We calculated the shear modulus, mean nearest-neighbour distance and maximum zone-centre phonon frequency without LO shift for 12 crystals of space group P2/m using EAM in LAMMPS 22 Jul 2025, and the results are gathered in the table.

<table>
<tr><th>crystal</th><th>shear modulus (GPa)</th><th>mean nearest-neighbour distance (Å)</th><th>max. phonon at Γ, no LO shift (cm⁻¹)</th></tr>
<tr><td>FeCo2Ni</td><td>59</td><td>2.50</td><td>313.43</td></tr>
<tr><td>FeCo2Pt</td><td>49</td><td>2.55</td><td>278.56</td></tr>
<tr><td>Ni3CuPt2</td><td>58</td><td>2.53</td><td>273.80</td></tr>
<tr><td>AlW7</td><td>123</td><td>2.72</td><td>319.19</td></tr>
<tr><td>Co2Cu</td><td>62</td><td>2.50</td><td>306.70</td></tr>
<tr><td>AgMo5</td><td>99</td><td>2.70</td><td>270.85</td></tr>
<tr><td>Ni2AgAu</td><td>37</td><td>2.69</td><td>231.29</td></tr>
<tr><td>FeNi2</td><td>137</td><td>2.44</td><td>466.23</td></tr>
<tr><td>FeCo2Pd</td><td>53</td><td>2.59</td><td>282.25</td></tr>
<tr><td>Fe5Co2Ni3</td><td>48</td><td>2.51</td><td>297.14</td></tr>
<tr><td>Co2CuAg3</td><td>25</td><td>2.64</td><td>229.31</td></tr>
<tr><td>FeCoNiPd</td><td>52</td><td>2.58</td><td>285.82</td></tr>
</table>

At 466.23 cm⁻¹, FeNi2 tops the table in maximum zone-centre phonon frequency without LO shift, while Co2CuAg3 sits at the bottom with 229.31 cm⁻¹. Looking down the table, you will see that a higher maximum zone-centre phonon frequency without LO shift mostly comes with a higher shear modulus, although not in every case. There are exceptions, AgMo5 among them. Its shear modulus (99 GPa) is higher than that of Fe5Co2Ni3 (48 GPa), while its maximum zone-centre phonon frequency without LO shift (270.85 cm⁻¹) is lower than that of Fe5Co2Ni3 (297.14 cm⁻¹). In FeCo2Ni 313.43 cm⁻¹, FeCo2Pd 282.25 cm⁻¹, FeCo2Pt 278.56 cm⁻¹, a single element moves down its group from one entry to the next, and each step brings a drop in the maximum zone-centre phonon frequency without LO shift.